## Calculated gap between filled and empty levels and defect formation energy for point defects in crystals that contain indium

Here are 7 point defects in crystals that contain indium. For each I give the gap between filled and empty levels and defect formation energy as I calculated them at the PBEsol level with GPAW 26.7.0.

<table>
<tr><th>crystal</th><th>crystal structure</th><th>defect</th><th>gap between filled and empty levels (eV)</th><th>defect formation energy (eV)</th></tr>
<tr><td>InAlN2</td><td>P3m1</td><td>In-on-Al antisite, cell of 36 atoms</td><td>0.87</td><td>2.5</td></tr>
<tr><td>Y3InN4</td><td>Pmmm</td><td>Y-on-In antisite, cell of 32 atoms</td><td>0.66</td><td>−4.1</td></tr>
<tr><td>InBi2SbTe6</td><td>–</td><td>Sb-on-Bi antisite (site 1 of 2), sheet, cell of 20 atoms</td><td>0.30</td><td>0.2</td></tr>
<tr><td>AlIn4AsP4</td><td>R3m</td><td>P-on-In antisite (site 4 of 4), cell of 30 atoms</td><td>0.28</td><td>1.9</td></tr>
<tr><td>AlIn5P6</td><td>Cm</td><td>In vacancy (site 2 of 5), cell of 23 atoms</td><td>0.00</td><td>4.2</td></tr>
<tr><td>In3SbP2</td><td>I-4m2</td><td>Sb-on-P antisite, cell of 30 atoms</td><td>0.00</td><td>0.3</td></tr>
<tr><td>GaInAs2</td><td>P3m1</td><td>In-on-Ga antisite, cell of 36 atoms</td><td>0.00</td><td>0.1</td></tr>
</table>

I looked for a trend between gap between filled and empty levels and defect formation energy, but the values look scattered. Split by whether they contain phosphorus, the crystals give mean gaps between filled and empty levels of 0.09 eV (those 3) and 0.46 eV (the rest).